# A look at surface energy, work function and mean nearest-neighbour distance in films that contain silicon

Using Quantum ESPRESSO and PBE, we calculated the surface energy, work function and mean nearest-neighbour distance for 14 films that contain silicon, and the table shows the results.

| crystal | crystal structure | film | surface energy (J/m²) | work function (eV) | mean nearest-neighbour distance (Å) |
|---|---|---|---|---|---|
| NiPtSi2(100) | Pmn2_1 | 3.5 Å | 1.548 | 4.6 | 2.248 |
| LaNiSi(110) | I4_1md | 7.4 Å | 1.116 | 3.4 | 2.507 |
| CoSi(001) | P2_13 | 4.4 Å | 1.865 | 4.6 | 2.288 |
| Ta2NbSi3Ge3(001) | C2 | 20.1 Å | 2.034 | 4.3 | 2.611 |
| CoNiSiGe(110) | Pmm2 | 9.0 Å | 0.993 | 4.7 | 2.343 |
| ZrPtSi(001) | Pnma | 15.2 Å | 2.318 | 3.8 | 2.578 |
| NbReSi4(100) | C2/m | 7.9 Å | 1.897 | 4.8 | 2.537 |
| CrSi(11-20) | P6_3/mmc | 8.3 Å | 0.712 | 4.8 | 2.334 |
| ZrSi2(001) | Cmcm | 7.4 Å | 1.507 | 4.3 | 2.525 |
| NbSiC2(11-20) | P3m1 | 9.7 Å | 1.698 | 3.9 | 1.918 |
| CaSi(001) | Cmcm | 3.9 Å | 0.849 | 2.8 | 2.675 |
| PtSi(010) | Pnma | 3.6 Å | 1.082 | 5.1 | 2.441 |
| NbPd2MoSi2(100) | Pmn2_1 | 3.7 Å | 1.937 | 4.7 | 2.446 |
| Ti2SiC(100) | P2_1/m | 9.3 Å | 1.394 | 3.5 | 2.208 |

PtSi(010) has the largest work function in the table, at 5.1 eV, and CaSi(001) the smallest, at 2.8 eV. Sorting the crystals by mean nearest-neighbour distance does not bring any clear order to their work functions.